Films with (11-20) faces: calculated band gap and electron affinity

The following values of band gap and electron affinity were obtained from HSE06@PBE calculations in GPAW 26.7.0 for 18 films with (11-20) faces. All calculations use crystal structures that had previously been relaxed with PBEsol.

| crystal | crystal structure | film | band gap (eV) | electron affinity (eV) |
|---|---|---|---|---|
| GeSnTeSe(11-20) | R3m | 6.3 Å | 0.70 | 4.001 |
| AlInAs2(11-20) | R3m | 6.2 Å | 0.93 | 4.559 |
| GaSb(11-20) | wurtzite | 6.5 Å | 0.96 | 4.250 |
| AlBBiAs(11-20) | R3m | 3.9 Å | 1.73 | 3.528 |
| Ga3AsP2(11-20) | P3m1 | 7.8 Å | 1.77 | 3.864 |
| CdHgS2(11-20) | R3m | 8.3 Å | 1.99 | 4.387 |
| GaAlAs2(11-20) | P3m1 | 8.0 Å | 2.06 | 3.659 |
| GaP(11-20) | wurtzite | 15.3 Å | 2.08 | 3.627 |
| SiGe(11-20) | wurtzite | 7.8 Å, H-capped | 2.30 | 2.838 |
| Mg2SeS(11-20) | R-3m | 7.5 Å | 2.48 | 3.285 |
| AlInAsP(11-20) | P3m1 | 4.1 Å | 2.60 | 3.431 |
| Na2Li2TeSe(11-20) | R3m | 4.7 Å | 3.06 | 1.843 |
| BaZrS3(11-20) | P3m1 | 4.5 Å | 3.82 | 2.232 |
| LaYO3(11-20) | P3m1 | 5.7 Å | 3.88 | 1.143 |
| CsBrF6(11-20) | R-3 | 8.0 Å | 5.24 | 3.988 |
| LiNbO3(11-20) | R-3 | 7.8 Å | 5.70 | 2.481 |
| SrPbF4(11-20) | R-3m | 8.3 Å | 6.15 | 1.074 |
| KYF4(11-20) | R-3m | 5.9 Å | 8.37 | 1.275 |

Among these crystals, the band gap of KYF4(11-20) is the largest, at 8.37 eV. That of GeSnTeSe(11-20) is the smallest, at 0.70 eV. Crystals with a larger band gap tend to have a smaller electron affinity. One exception concerns CsBrF6(11-20) and SiGe(11-20). The band gap is larger for CsBrF6(11-20) (5.24 eV) than for SiGe(11-20) (2.30 eV), while the electron affinity of CsBrF6(11-20), at 3.988 eV, is larger than that of SiGe(11-20), at 2.838 eV. Averaged over the 3 crystals that contain fluorine, the band gap is 6.59 eV. For the remaining crystals the mean is 2.40 eV.